Static permittivity, refractive index and Young's modulus in crystals that contain gallium

Listed are 7 crystals that contain gallium with their static permittivity, refractive index and Young's modulus, as calculated with r2SCAN in the unnamed code.

```
crystal            static relative permittivity  long-wavelength refractive index  Young's modulus (GPa)
Al3Ga2InN6 (P31m)                             9                              2.23                  273.1
Al2Ga3InN6 (P31m)                            10                              2.29                  272.0
Al3GaIn2N6 (P31m)                            10                              2.29                  240.0
AlGa3In2N6 (P31m)                            11                              2.41                  232.7
MgGa2Te4 (I-4)                               10                              2.75                   42.4
GaAlP2 (P3m1)                                10                              2.88                  133.1
Ga3As2P (I-4m2)                              13                              3.27                  125.2
```

Refractive index and Young's modulus tend to move in opposite directions, a higher refractive index mostly going with a lower Young's modulus. GaAlP2 departs from this: its refractive index is higher than that of MgGa2Te4 (2.88 against 2.75), yet its Young's modulus is higher (133.1 GPa against 42.4 GPa).

Al3Ga2InN6 has the highest Young's modulus in the table, at 273.1 GPa, and MgGa2Te4 the lowest, at 42.4 GPa. Crystals that contain indium, 4 in number, average a Young's modulus of 254.4 GPa, the others 100.2 GPa.